## Calculated lattice parameter a and density for crystals of space group Fm-3m that contain molybdenum

Calculated here with PBEsol in the unnamed code: lattice parameter a and density of 10 crystals of space group Fm-3m that contain molybdenum, one row per crystal. Mean atomic mass comes from the chemical formula, not from the calculations.

```
crystal    mean atomic mass (u)  a (Å)  density (g/cm³)
Au7Mo                    184.34  8.176             17.9
WMo3                     117.92  6.272             12.7
TaMo3                    117.20  6.324             12.3
NbMo3                     95.19  6.322             10.0
VMo3                      84.70  6.172              9.6
TiMo3                     83.93  6.244              9.2
Cd2MoSiO6                 44.48  7.500              7.0
Ba2ZnMoO6                 53.20  8.060              6.7
Sr2CrMoO6                 41.92  7.753              6.0
Sr2TiMoO6                 41.51  7.841              5.7
```

For this set, density shows no obvious dependence on lattice parameter a. The series VMo3 6.172 Å, NbMo3 6.322 Å, TaMo3 6.324 Å changes one element down a group, and the lattice parameter a increases at each step.